### Computed mean nearest-neighbour distance, layer spacing, interlayer binding energy and minimum direct gap of sheets that contain selenium

For 9 sheets that contain selenium, mean nearest-neighbour distance, layer spacing, interlayer binding energy and minimum direct gap were calculated with LDA in VASP and are given in the table.

```
crystal                               form  mean nearest-neighbour distance (Å)  layer spacing (Å)  binding energy of the two layers (J/m²)  minimum direct gap (eV)
Bi2Te2Se              parallel, Te over Se                               2.9927             10.913                                     0.11                    0.674
Sb2TeSe2           turned 180°, Se over Te                               2.8520              9.594                                     0.28                    0.444
PbSe               turned 180°, Pb over Pb                               2.7853              4.231                                     0.32                    0.788
ZrSeS              turned 180°, Se over Zr                               2.5753              5.920                                     0.18                    1.101
WSe2                  parallel, Se over Se                               2.5122              7.163                                     0.08                    1.724
MoSe2                 parallel, Se over Mo                               2.5064              6.351                                     0.21                    1.546
PtSe2     turned 180°, Se over a deeper Se                               2.4924              5.235                                     0.27                    1.044
WSeS                    parallel, S over W                               2.4344              6.214                                     0.21                    1.366
GaSe               turned 180°, Se over Se                               2.4208              8.546                                     0.07                    1.838
```

The largest minimum direct gap was found for GaSe, at 1.838 eV. The smallest minimum direct gap was that of Sb2TeSe2, at 0.444 eV. On the whole, a larger minimum direct gap went with a smaller mean nearest-neighbour distance in this table. The comparison of WSe2 with PtSe2 ran the other way. With 1.724 eV against 1.044 eV, WSe2 had the larger minimum direct gap, yet its mean nearest-neighbour distance of 2.5122 Å was larger than the 2.4924 Å of PtSe2.